The following table gathers 19 crystals that contain caesium, together with their volume per atom and band gap as calculated at the AM05 level in SIESTA. The calculations cannot tell us whether each of these crystals can be made, and a few of them exist only on paper.

| crystal | structure | volume per atom (Å³) | band gap (eV) |
|---|---|---|---|
| CsPH2O4 | P2_1/m | 14.623 | 5.416 |
| CsKAu2 | P4/mmm | 33.813 | 0.000 |
| Cs2InCuBr6 | Fm-3m | 30.932 | 0.000 |
| CsPbIBr2 | P4/mmm | 45.053 | 1.404 |
| Cs2PdF6 | Fm-3m | 19.701 | 2.217 |
| Cs2TaAgS4 | Fddd | 32.844 | 2.628 |
| Cs2CuSbF6 | P4/mmm | 19.899 | 0.000 |
| CsPbBr3 | Pnma | 39.237 | 2.870 |
| CsBr | rock salt | 48.311 | 4.548 |
| Cs4MoS4 | P-43m | 38.065 | 0.281 |
| CsF | rock salt | 27.516 | 5.436 |
| Cs4RbCa2As3 | I4/mmm | 38.388 | 0.364 |
| CsYCdSe3 | Cmcm | 31.749 | 2.243 |
| Cs2IBr | P4/mmm | 44.433 | 4.030 |
| CsTlPb2Br6 | Pmn2_1 | 37.159 | 2.742 |
| CsPbI3 | Cmcm | 44.918 | 2.320 |
| CsLiBr2 | P4/mmm | 39.096 | 3.471 |
| CsSnI3 | cubic perovskite | 47.293 | 0.204 |
| Cs4IBr3 | Im-3m | 42.320 | 4.252 |

If you compare the band gap with the volume per atom, you will not find a consistent pattern in this table. Averaged over the 3 crystals that contain fluorine, the volume per atom comes to 22.372 Å³, compared with 38.015 Å³ for the rest of the table.